In this table you will find 14 films with (010) faces. I computed their work function and density of states near the Fermi level with PBE, running CP2K 2026.2.

| crystal | crystal structure | film | work function (eV) | DOS within 0.2 eV of the Fermi level (states/eV per atom) |
|---|---|---|---|---|
| TiNb2Mo(010) | – | 9 Å, Ti at the surface | 4.59 | 1.4 |
| TaMo(010) | Cmmm | 7.0 Å | 4.78 | 1.0 |
| VRuO4(010) | Cmmm | 13.3 Å | 6.36 | 0.7 |
| VW2N3(010) | Amm2 | 4.3 Å | 4.30 | 0.7 |
| TaNbAsP(010) | Imm2 | 6.8 Å | 4.77 | 0.6 |
| TiPtSi2(010) | – | 9 Å, Si at the surface | 4.80 | 0.6 |
| ZrHfSi2(010) | Pmc2_1 | 15.9 Å | 3.99 | 0.6 |
| Nb3Al4W3Si8(010) | – | 12 Å, Al at the surface | 3.42 | 0.5 |
| NiPdSiGe(010) | Pmc2_1 | 6.1 Å | 4.28 | 0.5 |
| TiSi(010) | Cmmm | 4.2 Å | 3.65 | 0.5 |
| Ta2WMoSi8(010) | Cmm2 | 8.0 Å | 4.37 | 0.5 |
| HfSi(010) | Pnma | 7.6 Å | 3.68 | 0.5 |
| TaW2Si2Ge(010) | – | 8 Å, Ta at the surface | 3.53 | 0.4 |
| Ta5WC6(010) | Cmmm | 13.4 Å | 3.86 | 0.4 |

- As a rough rule, the larger the work function, the higher the density of states near the Fermi level, with some exceptions.
- I would point to Ta5WC6(010) and Nb3Al4W3Si8(010) as a case that goes against this. Although Ta5WC6(010) has the larger work function (3.86 eV, compared with 3.42 eV), its density of states near the Fermi level (0.4 states/eV per atom) is lower than that of Nb3Al4W3Si8(010) (0.5 states/eV per atom).
- Here is another case that does not fit. Compared with TiNb2Mo(010), TiPtSi2(010) has the larger work function, 4.80 eV against 4.59 eV, and still its density of states near the Fermi level is lower: 0.6 states/eV per atom as opposed to 1.4 states/eV per atom.
- Among the 8 crystals that contain silicon, the work function averages 3.96 eV. Among the others it averages 4.78 eV.
- A near match in work function, 4.78 eV for TaMo(010) and 4.80 eV for TiPtSi2(010), does not carry over to the density of states near the Fermi level, which is 1.0 states/eV per atom and 0.6 states/eV per atom.
- At one end of the range in work function stands VRuO4(010) with 6.36 eV, at the other Nb3Al4W3Si8(010) with 3.42 eV.